**Crystals that contain gallium: minimum direct gaps**

Listed below are 16 crystals that contain gallium together with their minimum direct gaps. The values come from rev-vdW-DF2 calculations performed in CP2K 2026.2. Before these calculations, all structures were relaxed with PBE. The mean atomic mass is not a calculated result but follows directly from the chemical formula.

| crystal | structure | mean atomic mass (u) | minimum direct gap (eV) |
|---|---|---|---|
| ScGaN2 | Pna2_1 | 35.67 | 3.2 |
| ScAlGaInO6 | R3 | 35.25 | 3.2 |
| YAl4GaN6 | Cm | 29.22 | 2.9 |
| ScAl2GaN4 | Pm | 28.08 | 2.9 |
| AlGa2BN4 | Cm | 29.16 | 2.6 |
| Sc4Ga3BN8 | Pm | 31.99 | 2.3 |
| Sc3Al4GaN8 | R-3m | 26.54 | 1.3 |
| YGa5N6 | C2/m | 43.46 | 1.1 |
| ScGaInN3 | P-3m1 | 45.25 | 1.1 |
| AgGaS2 | I-42d | 60.43 | 0.7 |
| Ga2InN3 | R3 | 49.38 | 0.6 |
| Ga2InN3 | Imm2 | 49.38 | 0.5 |
| Ga4P3N | P-4m2 | 48.23 | 0.4 |
| Ga3As2P | Cm | 65.00 | 0.4 |
| Ga3In4BN8 | Pm | 49.46 | 0.3 |
| Ga2In3AsP4 | R3m | 68.27 | 0.2 |

For the 5 entries that contain aluminium, the minimum direct gap averages 2.6 eV. The corresponding mean for the other entries is 1.0 eV. A higher mean atomic mass usually goes with a smaller minimum direct gap in this table. A case that does not fit is the comparison of ScGaN2 (mean atomic mass 35.67 u, minimum direct gap 3.2 eV) with Sc3Al4GaN8 (mean atomic mass 26.54 u, minimum direct gap 1.3 eV), where the higher mean atomic mass is accompanied by a larger minimum direct gap.

Calculations of this kind do not show whether all of these crystals can be made, and some of them exist only on paper.